Formation energy and band gap in crystals of space group P4/nmm

For this comparison I took 13 crystals of space group P4/nmm and calculated their formation energy and band gap with PBE+D3(BJ), using the unnamed code. The mean atomic mass in the table follows from the formula alone, not from any calculation.

| crystal | formation energy (eV/atom) | band gap (eV) | mean atomic mass (u) |
|---|---|---|---|
| MgO | -2.293 | 1.828 | 20 |
| GeSO | -0.415 | 0.000 | 40 |
| FeS | -0.601 | 0.000 | 44 |
| MoSO | -0.891 | 0.000 | 48 |
| ZnCuSn2O4 | -1.009 | 0.000 | 54 |
| SnSO | -0.756 | 0.000 | 56 |
| ZnCdSn2O4 | -1.107 | 1.013 | 60 |
| CdSnO2 | -1.040 | 1.019 | 66 |
| CaBiS2F | -1.887 | 0.800 | 66 |
| ZnHgSn2O4 | -0.929 | 0.000 | 71 |
| LaBiS2O | -1.877 | 0.878 | 86 |
| LaBiSe2O | -1.764 | 0.742 | 104 |
| WSe3 | 0.280 | 0.000 | 105 |

The highest formation energy in the table belongs to WSe3, at 0.280 eV/atom, and the lowest to MgO, at -2.293 eV/atom. Crystals with a higher formation energy mostly turn out to have a smaller band gap. CdSnO2 and CaBiS2F break the pattern. With -1.040 eV/atom, CdSnO2 has the higher formation energy (against -1.887 eV/atom for CaBiS2F), while its band gap of 1.019 eV is larger than the 0.800 eV of CaBiS2F. On average, the formation energy is -1.843 eV/atom for the 3 crystals that contain bismuth and -0.876 eV/atom for the rest. Measured band gaps are usually larger than those calculated with PBE+D3(BJ).